For 9 crystals of space group P6_3mc, the volume per atom and formation energy below were calculated with MACE-MPA-0 in MACE 0.3.16.

\begin{tabular}{lrr}
\hline
crystal & volume per atom (Å³) & formation energy (eV/atom) \\
\hline
LiGaGe & 17.616 & -0.255 \\
NdAuPb & 26.496 & -0.661 \\
Zn2SnO3 & 14.378 & -1.359 \\
MgS & 23.221 & -1.424 \\
TiSnO4 & 27.419 & -2.311 \\
SiGeO4 & 19.198 & -2.325 \\
TiGeO4 & 23.073 & -2.464 \\
Ti3NbO8 & 12.276 & -2.998 \\
TiSiO4 & 20.845 & -3.044 \\
\hline
\end{tabular}

Knowing the volume per atom of a crystal in this table says little about its formation energy. TiSnO4 has the largest volume per atom in the table (27.419 Å³), and Ti3NbO8 has the smallest (12.276 Å³). The volume per atom increases at every step of the series TiSiO4 20.845 Å³, TiGeO4 23.073 Å³, TiSnO4 27.419 Å³, where one element moves down a group.